For 9 crystals that contain phosphorus, the elastic constant C44, shear modulus, volume per atom and elastic constant C13 given below were calculated at the PET-OMat-S level using UPET. Not all of the crystals considered here are necessarily obtainable, as calculations of this kind cannot show this. Some exist only as computed structures.

| crystal | C44 (GPa) | shear modulus (GPa) | volume per atom (Å³) | C13 (GPa) |
|---|---|---|---|---|
| MgSiP2 (I-42d) | 51 | 33 | 21.18 | 59 |
| LiMgCo12P8 (P-6m2) | 95 | 98 | 11.28 | 136 |
| SrCdSn2P4 (I-4) | 18 | 11 | 28.87 | 40 |
| Ga3B2P5 (R3m) | 57 | 64 | 17.00 | 50 |
| CuPTe2 (R-3m) | 37 | 30 | 21.97 | 53 |
| Al3Ga3As2PN3 (P31m) | 41 | 46 | 16.68 | 53 |
| Ru4AsP (P4mm) | 49 | 80 | 14.34 | 165 |
| Al6PN5 (P3m1) | 87 | 90 | 11.88 | 96 |
| Ta5P6 (P6_3/mcm) | 88 | 61 | 16.76 | 75 |

Shear modulus and volume per atom broadly run against each other in this set, with a higher shear modulus usually matched by a smaller volume per atom. Ga3B2P5 and Al3Ga3As2PN3 run against this tendency. The shear modulus of Ga3B2P5 is higher (64 GPa against 46 GPa), yet its volume per atom is larger (17.00 Å³ against 16.68 Å³).